For 6 crystals that contain oxygen, we calculated the effective electron mass and minimum direct gap with RPBE+D3, using GPAW. The results are collected in the table that follows. Before these calculations, each structure was relaxed with another method, PBE.

\begin{tabular}{lrrr}
\hline
crystal & structure & electron mass (mₑ) & minimum direct gap (eV) \\
\hline
AlGa2InO6 & R3 & 0.2 & 2.64 \\
AlGa3O6 & Cm & 0.3 & 2.59 \\
GaBiO4 & P3\_121 & 0.4 & 1.16 \\
GaAsO4 & P3\_121 & 0.5 & 3.30 \\
RbHg2BO3F2 & R32 & 0.5 & 1.76 \\
SnSiO4 & P2\_1 & 0.6 & 2.60 \\
\hline
\end{tabular}

No crystal here exceeds GaAsO4 in minimum direct gap, which reaches 3.30 eV, and none falls below GaBiO4, at 1.16 eV. In this table, the effective electron mass and the minimum direct gap show no clear relation to each other.